For 9 films with (100) faces, the minimum direct gap, electron affinity and ionisation energy were calculated with HSE06, using the unnamed code, and are collected in the table below. Before these calculations, the structures had been relaxed with r2SCAN.

| crystal | crystal structure | film | minimum direct gap (eV) | electron affinity (eV) | ionisation energy (eV) |
|---|---|---|---|---|---|
| Sc2GaN3(100) | Cmc2_1 | 16.1 Å | 1.86 | 1.538 | 3.399 |
| Ag2S3(100) | Fdd2 | 6.0 Å | 1.98 | 4.423 | 6.197 |
| BaSrCa2Sb2O(100) | I4mm | 9.6 Å | 0.67 | 2.062 | 2.732 |
| KLaTiO4(100) | P4/nmm | 3.8 Å | 5.12 | 1.276 | 6.195 |
| Cu2GeS3(100) | Imm2 | 7.5 Å | 1.02 | 4.847 | 5.863 |
| La2SbTe3(100) | P4/nmm | 8.8 Å | 0.63 | 4.289 | 4.919 |
| ZrTiO4(100) | Pmma | 7.8 Å | 4.48 | 3.678 | 7.672 |
| ThHfSi2O8(100) | I-4m2 | 3.4 Å | 5.31 | 2.820 | 8.020 |
| CuSbS2(100) | Pnma | 12.0 Å | 1.17 | 4.690 | 5.628 |

The highest ionisation energy belongs to ThHfSi2O8(100), at 8.020 eV. The lowest ionisation energy belongs to BaSrCa2Sb2O(100), at 2.732 eV. As a tendency, a higher ionisation energy goes with a larger minimum direct gap. A few crystals may depart from it. The trend does not hold for Cu2GeS3(100) and Sc2GaN3(100). Although Cu2GeS3(100) has the higher ionisation energy, 5.863 eV compared with 3.399 eV, its minimum direct gap of 1.02 eV is smaller than that of Sc2GaN3(100), 1.86 eV. Ag2S3(100) and KLaTiO4(100) have nearly the same ionisation energy (6.197 eV and 6.195 eV), but clearly different values of minimum direct gap: 1.98 eV and 5.12 eV.